### Calculated net spin moment per atom and formation energy of crystals of space group Pmmn

Below are the net spin moment per atom and formation energy of 9 crystals of space group Pmmn. The values come from PBE calculations done in VASP 6.6.1, not from measurement.

| crystal | net moment per atom (μB) | formation energy (eV/atom) |
|---|---|---|
| Zr3Ga6Co2 | 0.00 | -0.49 |
| Zr3Cr2Ga6 | 0.00 | -0.41 |
| Cr2Ni6As3 | 0.00 | -0.15 |
| NbV2Ni4Pd5 | 0.04 | -0.22 |
| SrIn3Ni2Au | 0.00 | -0.27 |
| NaCoO2 | 0.50 | -1.19 |
| Hf3Cr2Ga6 | 0.00 | -0.34 |
| Mn2Co6As2P | 0.95 | -0.20 |
| Nb2VNi2Pd7 | 0.04 | -0.32 |

Sorting by the formation energy does not put the net spin moment per atom in any recognisable order here.